Calculated mean nearest-neighbour distance and density of crystals of space group P4/mmm

Calculations with SevenNet-l3i5 in SevenNet provide the mean nearest-neighbour distance and density of the 9 crystals of space group P4/mmm gathered in the table below. Unlike the other columns, the mean atomic mass requires no calculation of this kind, since it is fixed by the formula alone.

```
crystal      mean nearest-neighbour distance (Å)  density (g/cm³)  mean atomic mass (u)
CoPd                                       2.665            10.17                  82.7
LiMg14FeO16                                2.073             3.55                  20.6
HfNbNi2                                    2.681            10.43                  97.2
ZrHfO4                                     2.208             8.29                  55.6
Ga2FePt                                    2.551            12.05                  97.6
Ba2AlSbO6                                  2.158             6.49                  51.9
BaSn3Pb2O9                                 2.240             8.16                  70.1
TaNbO4F2                                   1.976             4.96                  47.0
LiMg14MnO16                                2.069             3.55                  20.6
```

The largest mean nearest-neighbour distance in the table belongs to HfNbNi2 and the smallest to TaNbO4F2, the two values being 2.681 Å and 1.976 Å. A tendency can be seen between the two properties, in that a larger mean nearest-neighbour distance usually comes with a higher mean atomic mass. The tendency does not hold everywhere. Compared with TaNbO4F2, LiMg14FeO16 has the larger mean nearest-neighbour distance (2.073 Å against 1.976 Å) but a mean atomic mass that is lower, 20.6 u against 47.0 u.